Results for crystals of space group Pmmm: formation energy, lattice parameter b and lattice parameter c

This section reports calculated formation energy, lattice parameter b and lattice parameter c for 10 crystals of space group Pmmm. All values were obtained with SevenNet-0+D3(BJ) as implemented in SevenNet.

```json
[
  {"crystal": "GeSnO4", "formation energy (eV/atom)": -1.71, "b (Å)": 6.553, "c (Å)": 6.5875},
  {"crystal": "SiGeSn2O8", "formation energy (eV/atom)": -1.88, "b (Å)": 6.465, "c (Å)": 6.5401},
  {"crystal": "SnSiO4", "formation energy (eV/atom)": -2.04, "b (Å)": 6.408, "c (Å)": 6.4418},
  {"crystal": "Hf4SiGeSn2O16", "formation energy (eV/atom)": -2.77, "b (Å)": 6.634, "c (Å)": 6.6671},
  {"crystal": "BaSrTiSnO6", "formation energy (eV/atom)": -2.80, "b (Å)": 5.704, "c (Å)": 5.7251},
  {"crystal": "SrHfTiPbO6", "formation energy (eV/atom)": -2.94, "b (Å)": 5.670, "c (Å)": 5.6978},
  {"crystal": "ZrTiO4", "formation energy (eV/atom)": -3.18, "b (Å)": 6.728, "c (Å)": 6.7772},
  {"crystal": "ZrHfTi2O8", "formation energy (eV/atom)": -3.25, "b (Å)": 6.703, "c (Å)": 6.7456},
  {"crystal": "HfTiO4", "formation energy (eV/atom)": -3.32, "b (Å)": 6.676, "c (Å)": 6.7080},
  {"crystal": "BaSrHfTiO6", "formation energy (eV/atom)": -3.36, "b (Å)": 5.725, "c (Å)": 5.7283}
]
```

At the two ends of the range in lattice parameter c are SrHfTiPbO6, with 5.6978 Å, and ZrTiO4, with 6.7772 Å. Sorted by lattice parameter c, the crystals appear in exactly the same order as when sorted by lattice parameter b. Among the crystals in the table, 3 contain strontium. Their mean lattice parameter c is 5.7171 Å, while that of the rest is 6.6382 Å.